### Table of maximum shift of a host atom and defect formation energy for nitrogen interstitials

15 nitrogen interstitials. Columns: maximum shift of a host atom and defect formation energy. Values calculated with r2SCAN, run in the unnamed code.

```
crystal     crystal structure                            defect  max. shift of a host atom (Å)  defect formation energy (eV)
ZnAl3C3                   R3m  N interstitial, cell of 29 atoms                          0.450                         -0.68
Ba2ZnAsN               P2_1/m  N interstitial, cell of 31 atoms                          0.595                          0.70
Al                        fcc  N interstitial, cell of 28 atoms                          0.116                         -0.88
ZrRe2                P6_3/mmc  N interstitial, cell of 37 atoms                          0.281                          0.31
Ir                        fcc  N interstitial, cell of 28 atoms                          0.206                          3.51
Ti8C5                    R-3m  N interstitial, cell of 27 atoms                          0.099                         -4.04
Pd                        fcc  N interstitial, cell of 28 atoms                          0.054                          1.33
Sc3AlIn2N6               P31m  N interstitial, cell of 37 atoms                          0.224                          3.36
TaV2              cubic Laves  N interstitial, cell of 25 atoms                          0.488                         -2.16
MnS                     I-4m2  N interstitial, cell of 33 atoms                          0.489                          1.95
Co2SiGe                  P2_1  N interstitial, cell of 33 atoms                          0.308                          2.35
Nb15In                  Pm-3m  N interstitial, cell of 33 atoms                          0.412                         -2.31
Ag                        fcc  N interstitial, cell of 28 atoms                          0.134                          3.36
Ti2N                 P4_2/mnm  N interstitial, cell of 25 atoms                          0.073                          2.69
TaNb2N3                 P-6m2  N interstitial, cell of 25 atoms                          0.663                          5.27
```

- The highest defect formation energy belongs to the N interstitial in TaNb2N3 (5.27 eV) and the lowest to the N interstitial in Ti8C5 (-4.04 eV).
- Checked maximum shift of a host atom against defect formation energy: no clear connection in these data.
- Maximum shift of a host atom is almost the same for the N interstitial in TaV2 and the N interstitial in MnS, 0.488 Å and 0.489 Å. Defect formation energy differs clearly: -2.16 eV and 1.95 eV.

Energies are for neutral defects, with atoms taken from or returned to the pure elements.